Using VASP, the minimum direct gaps were calculated at the r2SCAN level for 10 crystals of space group C2/m, and the values are summarised in the following table. The geometries were taken from earlier relaxations performed with rev-vdW-DF2. The mean atomic mass is not a calculated quantity but follows directly from the chemical formula.

| crystal | mean atomic mass (u) | minimum direct gap (eV) |
|---|---|---|
| CdSn3S4 | 74.60 | 0.913 |
| HfSnS4 | 70.91 | 0.882 |
| CdSn3O4 | 66.57 | 1.384 |
| ZnSnO2 | 54.02 | 1.293 |
| Sn2H2O | 51.09 | 0.591 |
| NiPS3 | 37.17 | 1.563 |
| MnPO3 | 26.78 | 3.492 |
| B2PN | 16.65 | 1.379 |
| AlBN2 | 16.45 | 3.137 |
| AlB2N3 | 15.10 | 3.425 |

In general, the minimum direct gap tends to be smaller where the mean atomic mass is higher. The comparison of CdSn3S4 with Sn2H2O runs counter to this trend. Although CdSn3S4 has the higher mean atomic mass of the two (74.60 u against 51.09 u), its minimum direct gap is larger (0.913 eV against 0.591 eV).